### Calculated density and transverse speed of sound of crystals that contain tin

The following table gives density and transverse speed of sound for 10 crystals that contain tin. The values were obtained with MACE-MPA-0, as implemented in MACE 0.3.16.

| crystal | density (g/cm³) | transverse speed of sound (km/s) |
|---|---|---|
| AgAu3Sn4 (Pmma) | 10.187 | 1.1 |
| SnPb3O6 (R-3) | 9.215 | 2.3 |
| Ba2RuSnO6 (Fm-3m) | 6.896 | 3.2 |
| ZnSnO3 (Pca2_1) | 6.682 | 3.2 |
| Na2Sn5Bi (I4/mmm) | 6.476 | 1.4 |
| Cd4SiSnO8 (F-43m) | 6.468 | 2.3 |
| SiSn3Pb2 (P3m1) | 6.320 | 1.3 |
| Ga4SnO8 (C2/m) | 5.581 | 3.3 |
| Ti2GeSnO8 (P-1) | 5.271 | 4.4 |
| Rb2SnBr6 (Fm-3m) | 3.790 | 1.2 |

In this table, the density and the transverse speed of sound show no clear relation.